### The density, mean nearest-neighbour distance and band gap of crystals of space group P1

This table gives the density, mean nearest-neighbour distance and band gap for 14 crystals of space group P1. The values come from calculations with PBEsol, done in the unnamed code. The mean atomic mass in the table was not calculated. It is taken from the formula.

| crystal | density (g/cm³) | mean nearest-neighbour distance (Å) | band gap (eV) | mean atomic mass (u) |
|---|---|---|---|---|
| MnIrB2P2 | 8.09 | 2.01 | 0.000 | 55.1 |
| Ta5NbO15 | 7.70 | 1.93 | 2.920 | 58.9 |
| InAgTeSe | 7.45 | 2.77 | 0.000 | 107.3 |
| TaNbTeSe7 | 6.94 | 2.61 | 0.000 | 95.4 |
| Ge2PbTe2Se | 6.90 | 2.75 | 0.543 | 114.4 |
| Cs3KTl4O4 | 6.84 | 2.51 | 1.335 | 109.9 |
| Sc2GeTe2Se2 | 5.39 | 2.70 | 0.000 | 82.2 |
| Al2GaInN4 | 5.18 | 1.93 | 1.636 | 36.8 |
| MgGa2Te3Se | 4.98 | 2.54 | 1.489 | 89.4 |
| MgGa2TeSe3 | 4.71 | 2.48 | 1.622 | 75.5 |
| ScInSiGeO7 | 4.61 | 1.76 | 3.332 | 33.9 |
| Si6GeSn2C3 | 4.12 | 1.93 | 0.000 | 42.9 |
| Al5Ga2InAs2P6 | 3.50 | 2.38 | 1.384 | 45.3 |
| Si3GeP4SeO | 3.17 | 2.08 | 0.701 | 37.6 |

The mean nearest-neighbour distance of InAgTeSe is 2.77 Å, the largest in the table. The mean nearest-neighbour distance of ScInSiGeO7 is 1.76 Å, the smallest. Crystals with a higher mean atomic mass mostly have a larger mean nearest-neighbour distance as well. There are exceptions. The tendency fails for Ta5NbO15 and Si3GeP4SeO. Of the two, Ta5NbO15 has the higher mean atomic mass, with 58.9 u against 37.6 u. But the mean nearest-neighbour distance of Ta5NbO15 is smaller: 1.93 Å against 2.08 Å. The tendency also fails for Cs3KTl4O4 and Sc2GeTe2Se2. Of the two, Cs3KTl4O4 has the higher mean atomic mass, 109.9 u against 82.2 u. Even so, its mean nearest-neighbour distance of 2.51 Å is smaller than the value of 2.70 Å for Sc2GeTe2Se2.